The table lists the Fermi velocity and density of states near the Fermi level of 7 crystals that contain indium, calculated with r2SCAN in the unnamed code.

```
crystal     structure  mean Fermi velocity (×10⁵ m/s)  DOS within 0.2 eV of the Fermi level (states/eV per atom)
InAuSn   half-Heusler                           11.23                                                      0.318
ScInCu2       Heusler                            6.39                                                      0.345
ZnIn2Ag       Heusler                           14.45                                                      0.390
In2TeSe        P4/mmm                            9.01                                                      0.395
InSb        rock salt                            9.64                                                      0.610
La2InSi          Amm2                            2.39                                                      0.939
InNi3          I4/mmm                            1.86                                                      1.384
```

In most cases, a crystal with a higher density of states near the Fermi level has a lower Fermi velocity. Compare InSb and ScInCu2: the density of states near the Fermi level of InSb is higher (0.610 states/eV per atom against 0.345 states/eV per atom), but its Fermi velocity is higher (9.64 ×10⁵ m/s against 6.39 ×10⁵ m/s). InNi3 has the highest density of states near the Fermi level in the table, 1.384 states/eV per atom, and InAuSn the lowest density of states near the Fermi level, 0.318 states/eV per atom. Compare ZnIn2Ag and In2TeSe: nearly equal density of states near the Fermi level (0.390 states/eV per atom, 0.395 states/eV per atom), clearly different Fermi velocity (14.45 ×10⁵ m/s, 9.01 ×10⁵ m/s).